## Crystals that contain silicon: density and volume per atom

For 9 crystals that contain silicon, the density and volume per atom below were calculated with PBE in the unnamed code.

```
crystal               density (g/cm³)  volume per atom (Å³)
SiC2 (R-3m)                      3.22                  8.95
Si3N (Cu3Au type)                3.23                 12.63
Ru2Si (P-6m2)                    7.75                 16.44
IrSi2Ge2 (P-6m2)                 7.25                 18.02
Si2N (Immm)                      2.08                 18.70
Hf4Si (I4/m)                    12.09                 20.38
NiSi2 (P6/mmm)                   3.09                 20.60
Mg3SiN (Pm-3m)                   1.64                 23.35
Si2Sn (antifluorite)             4.08                 23.73
```

Si2Sn has the largest volume per atom in the table, 23.73 Å³. SiC2 has the smallest volume per atom, 8.95 Å³. Here the density does not follow the volume per atom in any clear pattern.

Density is the mean atomic mass divided by the volume per atom. With the mass in u and the volume in Å³, multiplying by 1.6605 gives g/cm³. A near-equal volume per atom (20.38 Å³ against 20.60 Å³) does not give Hf4Si and NiSi2 a similar density. It is 12.09 g/cm³ for Hf4Si and 3.09 g/cm³ for NiSi2.